Below are 12 crystals that contain molybdenum. Their formation energy, density and volume per atom were calculated with RPBE. The program was SIESTA 5.4.2. The mean atomic mass is not a result of the calculations. It follows from the formula.

| crystal | formation energy (eV/atom) | density (g/cm³) | volume per atom (Å³) | mean atomic mass (u) |
|---|---|---|---|---|
| CsScMo2O8 (P-3m1) | −2.43 | 3.10 | 22.2 | 41.48 |
| HfTiMoN3 (P3m1) | −1.22 | 9.40 | 10.7 | 60.72 |
| HfMoN2 (P-3m1) | −0.87 | 11.19 | 11.2 | 75.61 |
| Zr3Mo2Si3 (P6_3/mcm) | −0.71 | 6.56 | 17.4 | 68.73 |
| TiTaAl9Mo (Fmm2) | −0.35 | 4.99 | 15.8 | 47.30 |
| HfMo2 (cubic Laves) | −0.16 | 11.11 | 18.5 | 123.46 |
| TiNbMo2 (Imm2) | −0.12 | 8.22 | 16.8 | 83.17 |
| TaMo7 (C2/m) | −0.06 | 10.84 | 16.3 | 106.57 |
| Re2WMo5 (P-4m2) | 0.01 | 13.41 | 16.0 | 129.50 |
| ReMo3 (Pm-3n) | 0.01 | 12.31 | 16.0 | 118.52 |
| ReW2Mo (Ama2) | 0.02 | 16.71 | 16.1 | 162.46 |
| Ru3Mo2 (R-3m) | 0.14 | 11.03 | 14.9 | 99.02 |

- ReW2Mo has the highest density, with 16.71 g/cm³. CsScMo2O8 has the lowest, with 3.10 g/cm³.
- Crystals with a higher density mostly have a higher mean atomic mass as well.
- The tendency does not hold for HfMoN2 and TaMo7. The density of HfMoN2 is 11.19 g/cm³, that of TaMo7 is 10.84 g/cm³. The mean atomic mass of HfMoN2 is 75.61 u, that of TaMo7 is 106.57 u, so it is lower for HfMoN2.
- The lower density of TaMo7 comes from the room its atoms take up. Each atom has 16.3 Å³, against 11.2 Å³ in HfMoN2. This outweighs the larger mean atomic mass of TaMo7.
- Take the 3 crystals that contain rhenium. Their densities average 14.14 g/cm³. The remaining crystals average 8.49 g/cm³.

Measured volumes are usually slightly smaller than those from RPBE. This makes the calculated densities slightly too low.